**Crystals that contain bismuth: band gap and volume per atom**

The table lists band gap and volume per atom for 7 crystals that contain bismuth, calculated with PBE+D3(BJ) in ABINIT. Unlike the other columns, mean atomic mass is fixed by the formula.

| crystal | band gap (eV) | mean atomic mass (u) | volume per atom (Å³) |
|---|---|---|---|
| BiBr3 (C2/m) | 2.686 | 112.17 | 35.68 |
| Bi2TeSe2 (R-3m) | 0.535 | 140.70 | 29.88 |
| BiSe (P-3m1) | 0.000 | 143.98 | 29.09 |
| Hg3Bi2S2Cl8 (C2/m) | 2.925 | 91.16 | 26.77 |
| BiBrO (P4/nmm) | 2.153 | 101.63 | 21.05 |
| Bi4Br3ClO4 (I4mm) | 2.228 | 97.92 | 20.52 |
| BiClO (P4/nmm) | 2.631 | 86.81 | 18.74 |

In most pairs of crystals, the one with the higher mean atomic mass also has the larger volume per atom. Compare BiSe and BiBr3: mean atomic mass is 143.98 u and 112.17 u, volume per atom is 29.09 Å³ and 35.68 Å³. So BiSe has the higher mean atomic mass but the smaller volume per atom. Mean volume per atom: 20.10 Å³ for the 3 crystals that contain oxygen, 30.36 Å³ for the rest.